The Young's modulus, elastic constant C44, Poisson's ratio and maximum zone-centre phonon frequency without LO shift of 9 crystals of three elements are given below. Each value is a calculated result. The calculations used PET-MAD-S 1.6 in UPET 0.3.1.

<table>
<tr><th>crystal</th><th>Young's modulus (GPa)</th><th>C44 (GPa)</th><th>Poisson's ratio</th><th>max. phonon at Γ, no LO shift (cm⁻¹)</th></tr>
<tr><td>LaIn2Sn (P4/mmm)</td><td>63.69</td><td>27.6</td><td>0.249</td><td>130</td></tr>
<tr><td>ScGaSb2 (R-3m)</td><td>66.79</td><td>34.8</td><td>0.324</td><td>205</td></tr>
<tr><td>MgAuAs (P6_3mc)</td><td>42.46</td><td>27.0</td><td>0.408</td><td>221</td></tr>
<tr><td>BaCdF4 (R-3m)</td><td>36.09</td><td>30.0</td><td>0.420</td><td>342</td></tr>
<tr><td>AlGa4As5 (R3m)</td><td>100.15</td><td>35.5</td><td>0.240</td><td>374</td></tr>
<tr><td>SiGe4Sn (P3m1)</td><td>85.60</td><td>30.6</td><td>0.266</td><td>378</td></tr>
<tr><td>BeCd4Te5 (R3m)</td><td>37.15</td><td>11.7</td><td>0.346</td><td>463</td></tr>
<tr><td>BaZrO3 (cubic perovskite)</td><td>244.32</td><td>87.1</td><td>0.233</td><td>485</td></tr>
<tr><td>TiAlN2 (P-4m2)</td><td>248.99</td><td>120.2</td><td>0.286</td><td>717</td></tr>
</table>

BaCdF4 has the highest Poisson's ratio in the table, at 0.420. BaZrO3 has the lowest, at 0.233. The Poisson's ratio mostly falls as the Young's modulus grows. A few crystals may break this pattern. Compare TiAlN2 with LaIn2Sn. The Young's modulus is higher for TiAlN2, at 248.99 GPa against 63.69 GPa. The Poisson's ratio of TiAlN2, 0.286, is nevertheless higher than that of LaIn2Sn, 0.249.